The table below lists the volume per atom, formation energy and band gap of 11 crystals that contain magnesium, all calculated with r2SCAN+rVV10 in the unnamed code.

```
crystal    structure  volume per atom (Å³)  formation energy (eV/atom)  band gap (eV)
MgSnSe2        P-6m2                32.741                       −0.69           0.00
MgGa3Ni4        R-3m                12.132                       −0.36           0.00
MgB2          P6/mmm                 9.518                       −0.19           0.00
MgSnSe2       P4/nmm                28.850                       −0.68           0.49
BaMg2As2       P-3m1                26.728                       −1.15           1.41
MgCdTe2          R3m                33.984                       −0.77           1.85
MgZnTe2        I-42d                30.701                       −0.76           2.44
MgZnO2        Pmc2_1                11.715                       −2.28           2.62
MgHfN2          P3m1                12.347                       −1.62           2.78
Mg2ZrTiO6       I4/m                11.326                       −3.03           3.14
MgGeO3           R-3                 9.627                       −2.41           4.89
```

There is a general tendency here: where the formation energy is higher, the band gap is usually smaller. This does not hold for MgZnTe2 and BaMg2As2. The formation energy of MgZnTe2 is higher (−0.76 eV/atom against −1.15 eV/atom), but its band gap of 2.44 eV is larger than the 1.41 eV of BaMg2As2. Taking only the 3 crystals that contain oxygen, the mean band gap is 3.55 eV. For the others it is 1.12 eV.